### Crystals of space group Ccce: volume per atom and lattice parameter b

The table covers 14 crystals of space group Ccce. Their volume per atom and lattice parameter b were not measured but calculated, using PET-OMat-S as implemented in UPET 0.3.1.

| crystal | volume per atom (Å³) | b (Å) |
|---|---|---|
| AuSi4 | 16.4 | 10.47 |
| Al4Co | 16.4 | 10.86 |
| Al4Cu | 16.9 | 10.93 |
| Mg4Pd | 22.4 | 11.50 |
| Ga4Au | 19.3 | 11.61 |
| Al4Pd | 17.7 | 11.67 |
| PtSn4 | 24.8 | 11.68 |
| NiSn4 | 23.4 | 11.72 |
| Al4Au | 18.3 | 11.81 |
| In4Ni | 23.3 | 12.04 |
| In4Au | 26.1 | 12.21 |
| PtSb4 | 25.6 | 12.28 |
| CuSn4 | 25.0 | 12.45 |
| PtPb4 | 29.0 | 12.52 |

- Where the lattice parameter b was larger, the volume per atom was mostly larger too.
- Not every pair followed it. Al4Pd had a larger lattice parameter b than Mg4Pd (11.67 Å against 11.50 Å), but a volume per atom of 17.7 Å³, which was smaller than the 22.4 Å³ of Mg4Pd.
- Likewise, Al4Au had a larger lattice parameter b than PtSn4, 11.81 Å compared with 11.68 Å. Its volume per atom, at 18.3 Å³, was nevertheless smaller than the 24.8 Å³ recorded for PtSn4.